For 10 point defects in crystals that contain antimony I give here the substitution energy and maximum atomic spin moment. The values come from my own calculations with r2SCAN, run in VASP.

| crystal | crystal structure | defect | substitution energy (eV) | max. spin moment of an atom (μB) |
|---|---|---|---|---|
| Mg2InSbN4 | Pmn2_1 | Ge-doped, cell of 32 atoms | 0.6 | 0.302 |
| ScBiSb2Se6 | – | Mn-doped, sheet, cell of 40 atoms | 3.3 | 4.004 |
| MgSb2O6 | P4_2/mnm | N-doped, cell of 36 atoms | 4.6 | 0.620 |
| OsSb2 | Pnnm | Nb-doped, cell of 24 atoms | 0.7 | 0.585 |
| MnRu2Sb | Heusler | Fe-doped, cell of 32 atoms | 0.4 | 3.801 |
| ScSbO4 | I-4 | Cd-doped, cell of 48 atoms | 8.9 | 0.167 |
| Na2BiSbO4 | C2 | N-doped, cell of 32 atoms | 4.6 | 0.274 |
| CuSbS2 | Pnma | Ru-doped, cell of 32 atoms | 1.9 | 0.660 |
| Li2TaSbO6 | R3 | Hf-doped, cell of 40 atoms | 1.1 | 0.095 |
| InSb | zinc blende | Mo-doped, cell of 32 atoms | 3.0 | 0.965 |

Knowing the substitution energy of a crystal in this table tells little about its maximum atomic spin moment. Of the crystals listed, Mn-doped ScBiSb2Se6 has the largest maximum atomic spin moment, 4.004 μB, and Hf-doped Li2TaSbO6 the smallest, 0.095 μB. Taking only the 4 crystals that contain oxygen, I get a mean maximum atomic spin moment of 0.289 μB. For the rest the mean is 1.720 μB. The defects are neutral, and their energies are for atoms exchanged with the pure elements.